Calculated effective electron mass and formation energy of crystals of four elements

For 9 crystals of four elements, the effective electron mass and formation energy were obtained from r2SCAN calculations carried out with VASP 6.6.1, and the results are collected in the following table.

\begin{tabular}{lrr}
\hline
crystal & electron mass (mₑ) & formation energy (eV/atom) \\
\hline
Ba3Sr2CaO6 (P-62m) & 0.65 & -2.84 \\
AgHgAsTe3 (Cc) & 0.34 & -0.08 \\
Cd2AgCCl (Imma) & 0.25 & 0.18 \\
ScAlIn2N4 (I-4m2) & 0.18 & -0.75 \\
KLaTi2O6 (I-42m) & 1.13 & -3.36 \\
Cs2GePbO4 (C2) & 1.21 & -1.64 \\
LaIn2BiO6 (Pmn2\_1) & 0.97 & -2.20 \\
CsRbTl2Cl6 (F-43m) & 0.31 & -1.52 \\
CsRbIn2Cl6 (F-43m) & 0.33 & -1.68 \\
\hline
\end{tabular}

A larger effective electron mass is usually accompanied by a lower formation energy in this table. Not every pair follows the trend. Cs2GePbO4, whose effective electron mass is larger than that of Ba3Sr2CaO6 (1.21 mₑ versus 0.65 mₑ), has a formation energy of -1.64 eV/atom, which is higher than the -2.84 eV/atom found for Ba3Sr2CaO6. Averaged over the 4 crystals that contain oxygen, the effective electron mass is 0.99 mₑ. For the remaining crystals the average is 0.28 mₑ. The effective electron mass ranges from 0.18 mₑ for ScAlIn2N4 to 1.21 mₑ for Cs2GePbO4.